Table of densities of states near the Fermi level: crystals with the rock-salt structure

Below are 15 crystals with the rock-salt structure. Their densities of states near the Fermi level come from LDA calculations run in FLEUR. Structural relaxation was done first, with PBE, and the calculations here were run on the resulting structures. The column for mean atomic mass is taken from the formula alone.

<table>
<tr><th>crystal</th><th>mean atomic mass (u)</th><th>DOS within 0.2 eV of the Fermi level (states/eV per atom)</th></tr>
<tr><td>ScN</td><td>29</td><td>0.03</td></tr>
<tr><td>YP</td><td>60</td><td>0.11</td></tr>
<tr><td>ScP</td><td>38</td><td>0.13</td></tr>
<tr><td>LaSb</td><td>130</td><td>0.14</td></tr>
<tr><td>LaBi</td><td>174</td><td>0.14</td></tr>
<tr><td>YSb</td><td>105</td><td>0.15</td></tr>
<tr><td>SiC</td><td>20</td><td>0.16</td></tr>
<tr><td>ScSb</td><td>83</td><td>0.19</td></tr>
<tr><td>AlP</td><td>29</td><td>0.35</td></tr>
<tr><td>BAs</td><td>43</td><td>0.40</td></tr>
<tr><td>PtSi</td><td>112</td><td>0.43</td></tr>
<tr><td>NbN</td><td>53</td><td>0.50</td></tr>
<tr><td>HfB</td><td>95</td><td>0.55</td></tr>
<tr><td>VC</td><td>31</td><td>0.57</td></tr>
<tr><td>MnO</td><td>35</td><td>0.57</td></tr>
</table>

In this table the density of states near the Fermi level and the mean atomic mass show no clear relation. Down the group, the density of states near the Fermi level drops step by step: ScSb 0.19 states/eV per atom, YSb 0.15 states/eV per atom, LaSb 0.14 states/eV per atom.